## Crystals of space group I4/mmm, calculated mean nearest-neighbour distance, Young's modulus, transverse speed of sound and Poisson's ratio

This table holds calculated values of the mean nearest-neighbour distance, Young's modulus, transverse speed of sound and Poisson's ratio for 9 crystals of space group I4/mmm. All calculations used r2SCAN and were run in the unnamed code.

| crystal | mean nearest-neighbour distance (Å) | Young's modulus (GPa) | transverse speed of sound (km/s) | Poisson's ratio |
|---|---|---|---|---|
| Y2Al5In | 3.0418 | 154.6 | 3.87 | 0.167 |
| Zr3RuN4 | 2.2234 | 298.1 | 3.84 | 0.313 |
| Nb2W3 | 2.7685 | 273.8 | 2.65 | 0.321 |
| La3TeS2 | 2.9512 | 89.9 | 2.43 | 0.290 |
| La2Sb | 3.3269 | 80.8 | 2.19 | 0.252 |
| LiAgO | 1.9757 | 68.4 | 2.15 | 0.344 |
| Sc2FeGe2Sn4 | 2.6572 | 81.8 | 2.15 | 0.332 |
| Y2AlIn5 | 3.2179 | 78.5 | 2.11 | 0.288 |
| TaNb2 | 2.8516 | 119.8 | 1.95 | 0.392 |

In most cases, the crystal with the larger mean nearest-neighbour distance has the lower Poisson's ratio. Against the tendency, the Poisson's ratio of TaNb2 is higher than that of Zr3RuN4 (0.392 against 0.313), even though TaNb2 has the larger mean nearest-neighbour distance (2.8516 Å against 2.2234 Å). The highest Poisson's ratio belongs to TaNb2, at 0.392. The lowest belongs to Y2Al5In, at 0.167.